### Crystals of space group P4/nmm and their mean nearest-neighbour distance and density

We calculated the mean nearest-neighbour distance and density of 18 crystals of space group P4/nmm with PET-OMat-S, using UPET 0.3.1, and collected the results in the table.

```
crystal     mean nearest-neighbour distance (Å)  density (g/cm³)
BaMg2Pb2                                 3.1223             6.36
Na2YBiSb                                 2.9999             5.17
Au2Sb                                    2.8504            13.41
PdPt                                     2.7881            16.23
KMnAs                                    2.7683             3.90
NaZnAs                                   2.7614             4.31
TiGeSb                                   2.7593             7.01
ThCu2Sn2                                 2.7187             9.42
IrW                                      2.7134            20.28
CuSn                                     2.6996             7.87
CoNiCu4Ag2                               2.6220             9.33
ZrSiS                                    2.6157             4.89
NbPdGe                                   2.6052             8.79
CeZnSbO                                  2.5619             6.92
Ti2CoCu                                  2.5520             6.54
Ti2NiCu                                  2.5463             6.50
SrZnPF                                   2.4955             4.52
Zr2CN                                    2.2926             6.86
```

BaMg2Pb2 has the largest mean nearest-neighbour distance, 3.1223 Å, and Zr2CN the smallest, 2.2926 Å. There is no clear tendency between density and mean nearest-neighbour distance among these crystals.